# Shear modulus and minimum optical phonon frequency of crystals of space group C2/c

We look at the shear modulus and minimum optical phonon frequency of 12 crystals of space group C2/c. The numbers are calculated, not measured. The method is SevenNet-l3i5, and the program is SevenNet.

| crystal | shear modulus (GPa) | min. optical phonon at Γ (cm⁻¹) |
|---|---|---|
| Fe5B2 | 82.51 | 104 |
| Co5B2 | 80.60 | 103 |
| PtP2 | 38.14 | 84 |
| Ga2Ge2O7 | 48.17 | 83 |
| CaCdSi2O6 | 31.65 | 74 |
| LuTiSi2O7 | 44.94 | 68 |
| GdNbS4 | 25.61 | 64 |
| LuYSi2O7 | 61.84 | 61 |
| Sr3Si2P4 | 25.16 | 59 |
| MgTeH2O5 | 21.76 | 55 |
| GdNbSe4 | 18.18 | 53 |
| Ca2In2O5 | 44.23 | -177 |

Crystals with a higher shear modulus mostly have a higher minimum optical phonon frequency as well. This is a tendency, not a strict rule. An exception appears with LuYSi2O7 and PtP2. Of the two, LuYSi2O7 has the higher shear modulus: 61.84 GPa versus 38.14 GPa. Its minimum optical phonon frequency, however, is lower: 61 cm⁻¹ versus 84 cm⁻¹. Compare LuTiSi2O7 with Ca2In2O5. The shear modulus is almost equal, 44.94 GPa against 44.23 GPa. The minimum optical phonon frequency, however, is 68 cm⁻¹ against -177 cm⁻¹. The range of the shear modulus runs from 18.18 GPa for GdNbSe4 to 82.51 GPa for Fe5B2.

The table lists negative phonon frequencies. By convention, a negative value here marks an imaginary frequency. The structure in this form is therefore not stable.